## Log entry: mean nearest-neighbour distance and surface energy of films that contain arsenic

For 12 films that contain arsenic I ran PET-OMAD-S+D3(BJ) calculations in UPET 0.3.1 to get the mean nearest-neighbour distance and surface energy. The values are in the table.

```
crystal             crystal structure    film  mean nearest-neighbour distance (Å)  surface energy (J/m²)
K4ZnAs2(11-20)                   R-3m  11.4 Å                               2.7979                  0.453
Ga2InAs2P(11-20)                 P3m1   4.0 Å                               2.3900                  0.761
Al3In2As5(100)                   Imm2   4.1 Å                               2.4524                  0.822
GaAs(10-10)                  wurtzite   6.9 Å                               2.3947                  0.841
Al2GaIn2As5(11-20)                R3m   8.3 Å                               2.4827                  0.855
Al3SbAsP(010)                      Cm   4.1 Å                               2.3798                  0.887
NaZnAs(100)                    P4/nmm   8.2 Å                               2.6120                  0.907
AlIn2AsP2(11-20)                 P3m1   6.1 Å                               2.4476                  0.959
Al3As2P(11-20)                   P3m1   4.0 Å                               2.3553                  0.970
Al4SbAsP2(010)                     Cm   8.1 Å                               2.3823                  1.010
Al5As2P3(11-20)                   R3m   4.0 Å                               2.3232                  1.013
AlGa2As2P(11-20)                 P3m1   5.9 Å                               2.3789                  1.052
```

- As a rough rule, a higher surface energy comes with a smaller mean nearest-neighbour distance in these crystals.
- Compare NaZnAs(100) and Ga2InAs2P(11-20). The surface energy of NaZnAs(100) is higher (0.907 J/m² against 0.761 J/m²), and still its mean nearest-neighbour distance is larger (2.6120 Å against 2.3900 Å).
- The surface energy runs from 0.453 J/m² for K4ZnAs2(11-20) up to 1.052 J/m² for AlGa2As2P(11-20).